Below are the distance to the site's neighbours and change in volume per atom of 6 point defects in crystals that contain sulfur. All values were calculated with r2SCAN+rVV10 in the unnamed code.

| crystal | crystal structure | defect | mean distance to neighbours (Å) | change in volume (%) |
|---|---|---|---|---|
| WMoSeS3 | P3m1 | Re-doped, cell of 24 atoms | 2.3867 | 0.038 |
| CuAgHgSnS4 | I-4 | Mn-doped, cell of 64 atoms | 2.3912 | 0.998 |
| WSeS | P-6m2 | Br-doped, cell of 48 atoms | 2.6164 | -0.376 |
| ZrHf2Se4S2 | Cm | Br-doped, cell of 27 atoms | 2.8193 | 0.498 |
| InS | Pnnm | 25% Pb | 2.8451 | -0.946 |
| Ge4TeSe2S | Pm | I-doped, cell of 32 atoms | 3.0131 | -0.805 |

The change in volume per atom of Mn-doped CuAgHgSnS4, 0.998 %, is the largest value in the table, and that of InS with 25% Pb, -0.946 %, is the smallest. As a tendency, the change in volume per atom decreases as the distance to the site's neighbours increases, so crystals with a larger distance to the site's neighbours mostly show a smaller change in volume per atom. Mn-doped CuAgHgSnS4 goes against this tendency: its distance to the site's neighbours is larger than that of Re-doped WMoSeS3 (2.3912 Å against 2.3867 Å), yet its change in volume per atom is larger (0.998 % against 0.038 %). The distance to the site's neighbours is almost equal for Re-doped WMoSeS3 and Mn-doped CuAgHgSnS4, at 2.3867 Å and 2.3912 Å, while the change in volume per atom differs clearly, at 0.038 % and 0.998 %.